For 7 crystals of space group R3m, the minimum direct gap and lattice parameter a were calculated with PBE0 using the unnamed plane-wave code. The results are given in the table.

```
crystal    minimum direct gap (eV)  a (Å)
Ga2In5As7                     0.95   4.23
Ga2In5P7                      2.08   4.08
Ga3AlAs4                      2.12   4.01
AlGa3P4                       3.31   3.86
CdO                           1.74   3.62
ZnO                           3.17   3.24
Ga3AlN4                       4.16   3.16
```

The largest minimum direct gap in the table is found for Ga3AlN4, with 4.16 eV. The smallest minimum direct gap is that of Ga2In5As7, with 0.95 eV. In general, the minimum direct gap is smaller where the lattice parameter a is larger. Although the lattice parameter a of Ga3AlAs4 (4.01 Å) is larger than that of CdO (3.62 Å), the minimum direct gap of Ga3AlAs4 (2.12 eV) is larger than that of CdO (1.74 eV). For the 3 crystals that contain aluminium, the mean minimum direct gap is 3.20 eV. For the remaining crystals it is 1.98 eV.